Below are 20 crystals that contain lutetium. The columns give their Debye temperature, formation energy and longitudinal speed of sound. These values come from PET-MAD-S 1.6 calculations in UPET.

```
crystal        structure  elastic Debye temperature (K)  formation energy (eV/atom)  longitudinal speed of sound (km/s)
LuS            rock salt                          304.4                       -2.17                                 4.5
LuAuPF               R3m                          276.2                       -1.79                                 4.5
LuAgSeS           I4_1md                          235.8                       -1.44                                 3.9
Lu4AlGaIn4N10         Pm                          456.9                       -0.93                                 5.8
Na3LuF6           P2_1/c                          310.7                       -3.55                                 4.1
LuTa2AlSe8            Cm                          214.1                       -0.92                                 3.7
LuMg             WC type                          169.0                        0.06                                 3.1
Lu4As3P            Pm-3m                          327.3                       -1.75                                 4.5
Lu4Sb3P            Pm-3m                          279.3                       -1.30                                 4.1
LuScF6              P2/m                          402.3                       -4.27                                 5.3
LuCuPF               R3m                          351.4                       -1.89                                 4.8
LuN            rock salt                          493.1                       -2.14                                 5.5
LuIn2Si           P4/mmm                          228.9                       -0.30                                 3.6
LuYMgOs            F-43m                          212.9                       -0.22                                 3.6
Lu2ScCd9           P-3m1                          193.3                       -0.22                                 3.2
LuAl2GaS6             R3                          351.9                       -1.31                                 5.6
LuSc2F9             Cmmm                          423.4                       -4.30                                 6.3
RbLuF4              R-3m                          288.0                       -3.94                                 4.1
LuAlIn2           P4/mmm                          245.7                       -0.39                                 3.7
LuAu           CsCl type                          175.7                       -0.92                                 3.1
```

The formation energy ranges from -4.30 eV/atom to 0.06 eV/atom. The low end is LuSc2F9. The high end is LuMg. The Debye temperature mostly falls as the formation energy grows. A few crystals may break this pattern. Compare Lu4AlGaIn4N10 with RbLuF4. The formation energy is higher for Lu4AlGaIn4N10, at -0.93 eV/atom against -3.94 eV/atom. The Debye temperature of Lu4AlGaIn4N10, 456.9 K, is nevertheless higher than that of RbLuF4, 288.0 K.